The table below lists the defect formation energy and maximum shift of a host atom of 11 tin interstitials, calculated with PBE in the unnamed plane-wave code.

<table>
<tr><th>crystal</th><th>crystal structure</th><th>defect</th><th>defect formation energy (eV)</th><th>max. shift of a host atom (Å)</th></tr>
<tr><td>Zr2Sn2SeS7</td><td>Cm</td><td>Sn interstitial, cell of 25 atoms</td><td>−0.78</td><td>0.35</td></tr>
<tr><td>Si3Sn</td><td>C2</td><td>Sn interstitial, cell of 33 atoms</td><td>0.86</td><td>3.04</td></tr>
<tr><td>GeSn3</td><td>P-4m2</td><td>Sn interstitial, −1.6% biaxial strain in the (001) plane, cell of 33 atoms</td><td>1.94</td><td>3.11</td></tr>
<tr><td>GeSn2C</td><td>P-4m2</td><td>Sn interstitial, cell of 33 atoms</td><td>1.98</td><td>1.69</td></tr>
<tr><td>GeSn</td><td>P2_1/m</td><td>Sn interstitial, cell of 25 atoms</td><td>2.09</td><td>1.83</td></tr>
<tr><td>Si2GeSn</td><td>R3m</td><td>Sn interstitial, cell of 53 atoms</td><td>2.52</td><td>1.57</td></tr>
<tr><td>Cd2SnSe3</td><td>P-3m1</td><td>Sn interstitial, cell of 25 atoms</td><td>2.62</td><td>2.35</td></tr>
<tr><td>ZnCdGeSnO6</td><td>R3</td><td>Sn interstitial, cell of 41 atoms</td><td>2.93</td><td>2.90</td></tr>
<tr><td>Si3Ge2SnN8</td><td>Pm</td><td>Sn interstitial, cell of 43 atoms</td><td>3.81</td><td>2.39</td></tr>
<tr><td>SnC</td><td>P6_3mc</td><td>Sn interstitial, cell of 37 atoms</td><td>7.60</td><td>1.77</td></tr>
<tr><td>SnO2</td><td>P4_2/nmc</td><td>Sn interstitial, cell of 25 atoms</td><td>7.74</td><td>0.39</td></tr>
</table>

The defect formation energy ranged from −0.78 eV for the Sn interstitial in Zr2Sn2SeS7 to 7.74 eV for the Sn interstitial in SnO2. The data showed no consistent trend between the maximum shift of a host atom and the defect formation energy.

All defects were neutral, and their energies referred to atoms exchanged with the pure elements.